Exercise: comparing distance to the site's neighbours, density of states near the Fermi level and change in volume per atom across point defects in crystals that contain copper

Here are 10 point defects in crystals that contain copper together with their distance to the site's neighbours, density of states near the Fermi level and change in volume per atom. These values are calculated, not measured: the method is PBEsol, and the program is the unnamed code.

```
crystal,crystal structure,defect,mean distance to neighbours (Å),DOS within 0.4 eV of the Fermi level (states/eV per atom),change in volume (%)
Al2CuAg,P-6m2,11.1% In,2.908,0.3,2.185
Al2Cu,Cmcm,"Hg-doped, cell of 36 atoms",2.799,0.3,1.062
Cu2Sb,P4/nmm,25% Pb,2.794,0.3,1.326
ZrTiCu2,Cm,25% Ag,2.709,1.0,-0.003
TlCu2Te2,I4/mmm,10% Ni,2.634,0.4,-0.874
CuPd,CsCl type,12.5% Pt,2.631,0.8,2.221
AlCu,C2/m,"Pd-doped, cell of 30 atoms",2.611,0.2,0.928
Cu,fcc,"Ta-doped, cell of 27 atoms",2.575,0.4,2.773
CuPSe,Pnma,"Ni-doped, cell of 24 atoms",2.237,0.3,-0.873
SrCu2O3,Cmmm,5.56% F,2.081,0.3,0.603
```

Comparing distance to the site's neighbours with change in volume per atom, we find no clear relation between the two in this table. Among the crystals, 3 contain aluminium. Their distance to the site's neighbours averages 2.773 Å, and that of the other crystals averages 2.523 Å.